Calculated Young's modulus, bulk modulus and volume per atom, crystals that contain ruthenium

Below: Young's modulus, bulk modulus and volume per atom for 13 crystals that contain ruthenium, as calculated with MACE-MPA-0 in MACE.

| crystal | Young's modulus (GPa) | bulk modulus (GPa) | volume per atom (Å³) |
|---|---|---|---|
| CuRu3 (Pmm2) | 297.9 | 271 | 13.4 |
| Ni2PtRu3Si3 (Amm2) | 219.4 | 220 | 12.6 |
| Al3Rh2Ru (P-3m1) | 320.7 | 210 | 13.5 |
| CoNi2Ru (P3m1) | 264.4 | 208 | 11.8 |
| Ni3RuSiGe (Pmn2_1) | 155.3 | 194 | 12.0 |
| Zr3Ru2WSi3 (Amm2) | 234.2 | 191 | 16.3 |
| Co3RuSi8 (Pm-3m) | 94.7 | 176 | 13.5 |
| Ca2HfRuO6 (C2/m) | 169.8 | 166 | 12.5 |
| RuMoSi2Ge2 (Amm2) | 232.8 | 158 | 14.0 |
| NbRuPb2O6 (P4/mbm) | 136.1 | 157 | 13.5 |
| Ni2PdRuSi2Ge2 (Pm) | 173.6 | 150 | 13.9 |
| LaZnRu2 (P6_3/mmc) | 40.2 | 121 | 18.5 |
| CaRuSO2 (P4/mmm) | 82.2 | 83 | 15.7 |

Of the crystals in the table, Al3Rh2Ru had the highest Young's modulus (320.7 GPa) and LaZnRu2 the lowest Young's modulus (40.2 GPa). The table showed a tendency for the Young's modulus to be higher in crystals whose bulk modulus was higher. One case ran the other way: Ni3RuSiGe, with the higher bulk modulus (194 GPa against 158 GPa for RuMoSi2Ge2), had a Young's modulus of 155.3 GPa, lower than the 232.8 GPa of RuMoSi2Ge2. The mean Young's modulus was 129.4 GPa among the 3 crystals that contain oxygen and 203.3 GPa among the rest.